**Elastic constant C12 and degree of spin polarisation near the Fermi level across crystals of three elements**

The table lists elastic constant C12 and degree of spin polarisation near the Fermi level for 9 crystals of three elements. We compute every value with PBE, running VASP 6.6.1.

| crystal | structure | C12 (GPa) | degree of spin polarisation (%) |
|---|---|---|---|
| Al2CoNi | I4/mmm | 43 | 15.3 |
| MnHgS2 | P3m1 | 47 | 38.9 |
| NiBiO3 | R3c | 124 | 3.4 |
| Eu3CdO4 | Pm-3m | 58 | 92.7 |
| InFe2Co | P4/mmm | 148 | 65.4 |
| DyPtBi | half-Heusler | 55 | 91.3 |
| PdMoSi | half-Heusler | 160 | 52.2 |
| GaFe2Co | P4/mmm | 179 | 75.1 |
| LiCo3C | Pm-3m | 79 | 81.0 |

Of all these crystals, Al2CoNi shows the lowest elastic constant C12 at 43 GPa, while GaFe2Co reaches 179 GPa, the highest elastic constant C12 here. If we plot degree of spin polarisation near the Fermi level against elastic constant C12 for these crystals, we get no clear pattern.